For 6 crystals of two elements, the table gives minimum optical phonon frequency, maximum zone-centre phonon frequency without LO shift and onset of strong absorption as calculated with r2SCAN+D3(BJ) in VASP. Only the formula is needed for the mean atomic mass, so this column is not a calculated result.

```
crystal  structure  min. optical phonon at Γ (cm⁻¹)  mean atomic mass (u)  max. phonon at Γ, no LO shift (cm⁻¹)  onset of absorption above 10 per μm (eV)
SiO2     CdI2 type                           570.38                 20.03                                 855.0                                     8.696
SiS2     CdI2 type                           241.29                 30.74                                 578.6                                     4.096
ZrS2     CdI2 type                           164.21                 51.78                                 330.4                                     2.017
SnS2      P6_3/mmc                          -117.08                 60.94                                 372.8                                     1.985
SnS2        P6_3mc                            26.33                 60.94                                 364.1                                     2.752
MoSe2     P6_3/mmc                            26.15                 84.63                                 356.6                                     1.704
```

Looking at the onset of strong absorption alone, the range runs from 1.704 eV for MoSe2 to 8.696 eV for SiO2. As a rule, a higher mean atomic mass goes with a lower onset of strong absorption in this table. Compare SnS2 (P6_3mc) with ZrS2: SnS2 (P6_3mc) has the higher mean atomic mass, 60.94 u against 51.78 u, and still its onset of strong absorption (2.752 eV) is higher than that of ZrS2 (2.017 eV).

Imaginary phonon frequencies are written in the table as negative numbers. If any are present, the structure is not stable in the form shown.